### Crystals that contain niobium compared by Fermi velocity and volume per atom

VASP 6.6.1 calculations with PBE give the Fermi velocity and volume per atom of the 8 crystals that contain niobium listed here.

```
crystal,mean Fermi velocity (×10⁵ m/s),volume per atom (Å³)
YNbZnCo (Amm2),2.643,18.2
ScHf2Nb (Pmm2),2.898,21.6
ZrNb2 (I4/mmm),3.223,19.9
TaNbMo (I4mm),4.976,17.3
NbAuGeC (R3m),5.144,17.9
NbRh (P4/mmm),5.950,15.8
TaNbP2 (R-3m),6.147,16.3
NbP (rock salt),6.685,16.3
```

Where the volume per atom is larger, the Fermi velocity is usually lower. The trend does not hold for NbP and NbRh: with a larger volume per atom (16.3 Å³ against 15.8 Å³), NbP has a higher Fermi velocity (6.685 ×10⁵ m/s against 5.950 ×10⁵ m/s). ScHf2Nb has the largest volume per atom (21.6 Å³), NbRh the smallest (15.8 Å³).